For 9 crystals of space group P-3m1 that contain nitrogen, the lattice parameter a and maximum zone-centre phonon frequency without LO shift listed in the table are results of calculations carried out with UPET at the PET-OMat-S+D3(BJ) level. The mean atomic mass requires no calculation, since it is fixed by the formula of each crystal.

| crystal | a (Å) | max. phonon at Γ, no LO shift (cm⁻¹) | mean atomic mass (u) |
|---|---|---|---|
| Hf2CN4 | 3.5074 | 2101.9 | 61 |
| Sc2AlN3 | 3.0767 | 707.5 | 26 |
| AlGa2N3 | 2.9476 | 698.0 | 35 |
| Hf2SN2 | 3.5654 | 624.6 | 83 |
| YSc2N3 | 3.2609 | 623.1 | 37 |
| AlIn2N3 | 3.1519 | 604.3 | 50 |
| Zr2SN2 | 3.5972 | 589.7 | 49 |
| YIn5N6 | 3.3431 | 563.9 | 62 |
| Y2InN3 | 3.4257 | 560.9 | 56 |

The lattice parameter a spans the range from 2.9476 Å for AlGa2N3 to 3.5972 Å for Zr2SN2. Taken together, the entries show the lattice parameter a growing with the mean atomic mass in most cases, so that a higher mean atomic mass mostly goes with a larger lattice parameter a. One departure from the trend concerns YIn5N6 and Zr2SN2. Although the mean atomic mass of YIn5N6 is higher, at 62 u compared with 49 u, its lattice parameter a is smaller, 3.3431 Å against 3.5972 Å. Those 3 crystals in the table that contain aluminium show a mean lattice parameter a of 3.0587 Å, the rest one of 3.4499 Å.